Longitudinal speed of sound, linear thermal expansion coefficient at 300 K, heat capacity at 300 K and mean nearest-neighbour distance in a set of crystals that contain osmium

For 13 crystals that contain osmium, the longitudinal speed of sound, linear thermal expansion coefficient at 300 K, heat capacity at 300 K and mean nearest-neighbour distance were obtained from PBEsol calculations carried out with VASP 6.6.1, and the results are collected in the following table.

| crystal | structure | longitudinal speed of sound (km/s) | linear thermal expansion at 300 K (×10⁻⁶/K) | isobaric heat capacity at 300 K (J/(K·mol of atoms)) | mean nearest-neighbour distance (Å) |
|---|---|---|---|---|---|
| OsP2 | Pnnm | 6.9 | 4 | 20.73 | 2.28 |
| OsAsS | P2_1/c | 5.9 | 5 | 21.88 | 2.35 |
| TiOs | CsCl type | 5.8 | 6 | 23.00 | 2.65 |
| LuOs2Si2 | I4/mmm | 4.9 | 6 | 22.60 | 2.53 |
| ZrOs2 | P6_3/mmc | 5.1 | 6 | 24.87 | 2.70 |
| Al2Os | I4/mmm | 6.4 | 7 | 21.67 | 2.60 |
| Al4RuOs3 | Im-3m | 5.8 | 7 | 22.93 | 2.59 |
| Al8RuOs3 | Immm | 6.6 | 7 | 21.69 | 2.59 |
| RuOsSi2 | P4/mmm | 6.4 | 7 | 22.45 | 2.53 |
| Al4CoOs3 | Im-3m | 5.8 | 8 | 22.85 | 2.57 |
| Al2RuOs | P4/mmm | 6.1 | 8 | 22.94 | 2.59 |
| Ru3OsSi4 | Im-3m | 6.7 | 8 | 22.41 | 2.53 |
| Al4Ru3Os | Im-3m | 6.4 | 8 | 22.95 | 2.58 |

A higher longitudinal speed of sound is usually accompanied by a lower heat capacity at 300 K in this table. Not every pair follows the trend. Al4Ru3Os, whose longitudinal speed of sound is higher than that of LuOs2Si2 (6.4 km/s versus 4.9 km/s), has a heat capacity at 300 K of 22.95 J/(K·mol of atoms), which is higher than the 22.60 J/(K·mol of atoms) found for LuOs2Si2.